**Calculated surface energy and mean nearest-neighbour distance of films that contain oxygen**

Listed below are the calculated surface energy and mean nearest-neighbour distance of 10 films that contain oxygen. The calculations were done with rigid-ion Morse in LAMMPS 22 Jul 2025.

| crystal | crystal structure | film | surface energy (J/m²) | mean nearest-neighbour distance (Å) |
|---|---|---|---|---|
| MgTiO3(0001) | R-3 | 9.4 Å | 2.226 | 1.845 |
| ScAlO3(11-20) | R3c | 7.6 Å | 2.142 | 1.833 |
| MgNiO2(11-20) | R-3m | 7.5 Å | 2.043 | 2.045 |
| CaSnO3(11-20) | R-3 | 8.3 Å | 1.679 | 2.049 |
| AlCuO2(11-20) | P6_3/mmc | 4.3 Å | 1.565 | 1.771 |
| GdScO3(100) | Pnma | 8.7 Å | 1.440 | 2.115 |
| MgZnO2(100) | Ama2 | 8.2 Å | 1.342 | 1.938 |
| ZnO(110) | zinc blende | 9.8 Å | 1.287 | 1.929 |
| MgSnO3(001) | C2/m | 18.1 Å | 1.058 | 1.978 |
| ZrO2(001) | Pnma | 9.7 Å | 0.934 | 2.042 |

The mean nearest-neighbour distance is largest for GdScO3(100) (2.115 Å) and smallest for AlCuO2(11-20) (1.771 Å). No clear trend links the mean nearest-neighbour distance to the surface energy in this table.